## Calculated lattice parameter a, density, lattice parameter b and band gap for a set of crystals of space group C222

The table lists 9 crystals of space group C222. For each, the lattice parameter a, density, lattice parameter b and band gap come from SCAN calculations run in VASP.

```
crystal    a (Å)  density (g/cm³)    b (Å)  band gap (eV)
Zr2HfTiO8  5.563              5.5  10.4069            3.4
Y2Sc5InN8  6.556              5.3   9.2251            0.9
Y2Sc5GaN8  6.498              5.0   9.1327            0.7
Y2Sc5AlN8  6.478              4.7   9.0910            0.6
Ti2NbAl6   4.941              3.9   8.6352            0.0
AuPdSn8    6.463              8.5  11.6277            0.0
Ti2Al6Mo   4.948              4.1   8.4398            0.0
Ti2TaAl6   5.028              4.9   8.4416            0.0
Ti8SeC2S   6.363              4.5   9.3475            0.0
```

In most cases, the crystal with the larger lattice parameter b also has the higher density. Compare Ti8SeC2S with Y2Sc5GaN8: lattice parameter b 9.3475 Å against 9.1327 Å, density 4.5 g/cm³ against 5.0 g/cm³. The lattice parameter b of Ti8SeC2S is larger, and still its density is lower. For the 4 crystals that contain aluminium, the lattice parameter b averages 8.6519 Å. The remaining crystals average 9.9480 Å. The lattice parameter b ranges from 8.4398 Å for Ti2Al6Mo to 11.6277 Å for AuPdSn8. With one element replaced by the next down its group, the lattice parameter b rises throughout: Y2Sc5AlN8 9.0910 Å, Y2Sc5GaN8 9.1327 Å, Y2Sc5InN8 9.2251 Å.